Computed band gap and effective hole mass for crystals of two elements

We calculate band gap and effective hole mass for 6 crystals of two elements with LDA, running GPAW with local orbitals, and list the results below. Before these calculations, another method, PBE+D3(BJ), relaxes the crystal structures. The mean atomic mass follows from the formula of each crystal and is no output of the calculations.

| crystal | structure | band gap (eV) | mean atomic mass (u) | hole mass (mₑ) |
|---|---|---|---|---|
| SF4 | P2_12_12_1 | 4.481 | 21.61 | 3.82 |
| SeF4 | P2_12_12_1 | 3.930 | 30.99 | 1.47 |
| As2S3 | P-1 | 1.381 | 49.20 | 1.15 |
| MoS2 | P6_3/mmc | 0.721 | 53.36 | 0.70 |
| HfS2 | CdI2 type | 0.678 | 80.87 | 0.69 |
| TeF4 | P2_12_12_1 | 3.720 | 40.72 | 0.69 |

We follow one element down its group while the rest stays fixed: SF4 3.82 mₑ, SeF4 1.47 mₑ, TeF4 0.69 mₑ. The effective hole mass drops at every step. We see a general tendency for a larger effective hole mass to go with a larger band gap. Not every pair follows the pattern. For MoS2 and TeF4, the effective hole masses are 0.70 mₑ and 0.69 mₑ, so MoS2 has the larger effective hole mass, yet the band gaps are 0.721 eV and 3.720 eV, and the band gap of MoS2 is the smaller one. We split the table: 3 crystals contain fluorine and average 1.99 mₑ for the effective hole mass, the remaining ones 0.85 mₑ. A close match in effective hole mass (0.70 mₑ for MoS2, 0.69 mₑ for TeF4) goes with a clear difference in band gap (0.721 eV against 3.720 eV).